Below are band gaps for 10 crystals that contain oxygen, as obtained from calculations with G0W0@HSE06 in VASP. Structures used here come from an earlier relaxation with HSE06. The mean atomic mass is not a calculated result. It follows from the chemical formula.

| crystal | structure | band gap (eV) | mean atomic mass (u) |
|---|---|---|---|
| BaSnO3 | cubic perovskite | 3.2 | 60.8 |
| In2O3 | R-3c | 3.1 | 55.5 |
| BaCaSnO4 | Cmc2_1 | 5.0 | 51.4 |
| Sr2HfTiO6 | I4/m | 4.9 | 49.8 |
| La2ScAlO6 | C2/m | 5.9 | 44.6 |
| LaY2Sc3O9 | Cm | 5.5 | 39.7 |
| Ga2O3 | R-3c | 5.5 | 37.5 |
| NaNbO3 | cubic perovskite | 3.2 | 32.8 |
| LiNbO3 | R3c | 5.7 | 29.6 |
| Al2O3 | R-3c | 9.7 | 20.4 |

The largest band gap in the table belongs to Al2O3 (9.7 eV), the smallest to In2O3 (3.1 eV). Crystals with a higher mean atomic mass tend to have a smaller band gap. La2ScAlO6 and NaNbO3 do not follow this tendency. La2ScAlO6 has the higher mean atomic mass (44.6 u against 32.8 u), but its band gap is larger (5.9 eV against 3.2 eV).